## Formation energy and mean nearest-neighbour distance across crystals that contain hafnium

This memo reports formation energy and mean nearest-neighbour distance for 11 crystals that contain hafnium. All values come from SevenNet-0 calculations in SevenNet 0.13.0.

| crystal | formation energy (eV/atom) | mean nearest-neighbour distance (Å) |
|---|---|---|
| Hf2Ni (I4/mcm) | −0.36 | 2.6862 |
| HfNb5N6 (C2/m) | −1.16 | 2.1884 |
| SrLiLaHf3O9 (P3m1) | −3.29 | 2.1177 |
| HfTiSi2 (Pmc2_1) | −0.81 | 2.5312 |
| HfTaIn2Si2 (P-3m1) | 0.16 | 2.8011 |
| BaHfAl2O6 (Imm2) | −2.97 | 1.9937 |
| HfCoB (P-62m) | −0.70 | 2.3310 |
| Zr3HfN4 (Cmmm) | −1.73 | 2.2776 |
| HfTiPb2O6 (Amm2) | −2.47 | 2.0482 |
| HfTiSnPbO6 (F-43m) | −2.39 | 2.1657 |
| HfGeO4 (Pnc2) | −2.57 | 1.9001 |

A larger mean nearest-neighbour distance usually goes with a higher formation energy in this set. One exception is SrLiLaHf3O9 compared with HfGeO4. Its mean nearest-neighbour distance is larger (2.1177 Å against 1.9001 Å), while its formation energy is lower (−3.29 eV/atom against −2.57 eV/atom). HfTaIn2Si2 tops the table in mean nearest-neighbour distance with 2.8011 Å. HfGeO4 sits at the bottom with 1.9001 Å.